Degree of spin polarisation near the Fermi level and maximum atomic spin moment of crystals of three elements

For 13 crystals of three elements the calculated degree of spin polarisation near the Fermi level and maximum atomic spin moment are given below. The calculations used revTPSS and were run in VASP 6.6.1. The mean atomic masses were worked out from the formulas alone.

| crystal | degree of spin polarisation (%) | max. spin moment of an atom (μB) | mean atomic mass (u) |
|---|---|---|---|
| CoNiB (Fmmm) | 25 | 0.74 | 42.8 |
| BaRuO3 (cubic perovskite) | 22 | 1.47 | 57.3 |
| Ti3Al3Ru2 (Pmm2) | 3 | 0.29 | 53.3 |
| Fe2CoPb (F-43m) | 43 | 2.73 | 94.5 |
| Fe3PdN (Pm-3m) | 69 | 2.61 | 57.6 |
| Fe3RhN (Pm-3m) | 44 | 2.61 | 56.9 |
| Fe2CoSi (F-43m) | 68 | 2.63 | 49.7 |
| Fe3Co2Pd (P4/mmm) | 56 | 2.89 | 65.3 |
| Fe2CoGe (F-43m) | 31 | 2.64 | 60.8 |
| TaCrN2 (P4/mmm) | 10 | 2.50 | 65.2 |
| ZrRu2N3 (I4/mmm) | 28 | 0.58 | 55.9 |
| MnCoS (half-Heusler) | 100 | 3.44 | 48.6 |
| LaFeO3 (cubic perovskite) | 61 | 2.55 | 48.6 |

The highest degree of spin polarisation near the Fermi level in the table belongs to MnCoS (100 %), the lowest to Ti3Al3Ru2 (3 %). Broadly, a higher degree of spin polarisation near the Fermi level comes with a larger maximum atomic spin moment in this table, although the pattern is not strict. For LaFeO3 and Fe2CoGe the order is different: LaFeO3 has the higher degree of spin polarisation near the Fermi level (61 % versus 31 %), while its maximum atomic spin moment (2.55 μB) is smaller than that of Fe2CoGe (2.64 μB). The same kind of departure appears for Fe3PdN and Fe2CoPb. Here Fe3PdN reaches a higher degree of spin polarisation near the Fermi level, 69 % as opposed to 43 %, and still its maximum atomic spin moment is smaller, at 2.61 μB compared with 2.73 μB for Fe2CoPb.